**Calculated change in volume per atom and substitution energy for point defects in crystals that contain cadmium**

Listed below are 14 point defects in crystals that contain cadmium together with their change in volume per atom and substitution energy, each obtained from a MACE-MPA-0+D3(BJ) calculation in MACE 0.3.16.

```
crystal     crystal structure                      defect  change in volume (%)  substitution energy (eV)
Zn3Cd2O5                   Cm   N-doped, cell of 30 atoms                -0.369                       4.2
Mg2ZnCdO4                P4mm   P-doped, cell of 32 atoms                 4.998                       3.7
AlInCdO4                  R3m  Ge-doped, cell of 28 atoms                 0.856                       3.3
ZnCdO2                   P3m1  Cu-doped, cell of 32 atoms                -0.282                       2.4
MgZnCd2Te4                I-4  Au-doped, cell of 32 atoms                -0.200                       1.0
CdCu2GeSe4              I-42m  As-doped, cell of 32 atoms                -0.270                       1.0
Y2CdS4                 spinel  Tl-doped, cell of 28 atoms                 2.279                       0.9
MnCdTe2                    Cm   P-doped, cell of 32 atoms                -2.432                       0.5
ZnCdTe2                  P3m1  Al-doped, cell of 32 atoms                -1.403                       0.2
Cd8Te3Se5                  Cm  Br-doped, cell of 32 atoms                 1.045                       0.0
Cd2TeSe                  P3m1  Zn-doped, cell of 32 atoms                -1.374                      -0.1
CdGeAs2                 I-42d  Ga-doped, cell of 32 atoms                 0.116                      -0.4
ZrCdN2                   R-3m   S-doped, cell of 28 atoms                 3.312                      -0.5
Cd4Hg2SeS5               P3m1  Al-doped, cell of 36 atoms                -1.344                      -1.6
```

The change in volume per atom and the substitution energy do not appear to be related in any consistent way here. Energies are quoted for neutral defects and refer to atoms being exchanged with the pure elements.